**Table of lattice parameter a and lattice parameter b, crystals of space group P2/m that contain nitrogen**

Listed: lattice parameter a and lattice parameter b of 17 crystals of space group P2/m that contain nitrogen. All values were calculated with PBEsol in SIESTA 5.4.2.

| crystal | a (Å) | b (Å) |
|---|---|---|
| Sr3Mg3N4 | 5.7921 | 3.911 |
| Ca3Mg3N4 | 5.7247 | 3.772 |
| Mg3Zn3N4 | 5.4353 | 3.426 |
| Y2ScInN4 | 5.7591 | 3.355 |
| YSc2InN4 | 5.6338 | 3.282 |
| Zr6HfRuN8 | 5.5259 | 3.220 |
| Zr6HfVN8 | 5.5208 | 3.192 |
| Zr6HfTiN8 | 5.5302 | 3.190 |
| YSc2AlN4 | 5.5104 | 3.186 |
| YScAlGaN4 | 5.4916 | 3.161 |
| Zr2TiN3 | 5.4667 | 3.154 |
| Hf2TiN3 | 5.4227 | 3.129 |
| HfTaNb2N4 | 5.4026 | 3.127 |
| HfTiNb2N4 | 5.3382 | 3.091 |
| HfW2N3 | 5.2564 | 3.069 |
| Ti8CN3 | 4.9370 | 3.038 |
| TiMo2N3 | 5.2636 | 2.941 |

- A tendency is seen for the lattice parameter b to be larger in crystals whose lattice parameter a is larger.
- An exception is Zr6HfTiN8: its lattice parameter a is larger than that of Mg3Zn3N4 (5.5302 Å against 5.4353 Å), yet its lattice parameter b is smaller (3.190 Å against 3.426 Å).
- The lattice parameter b ranges from 2.941 Å for TiMo2N3 to 3.911 Å for Sr3Mg3N4.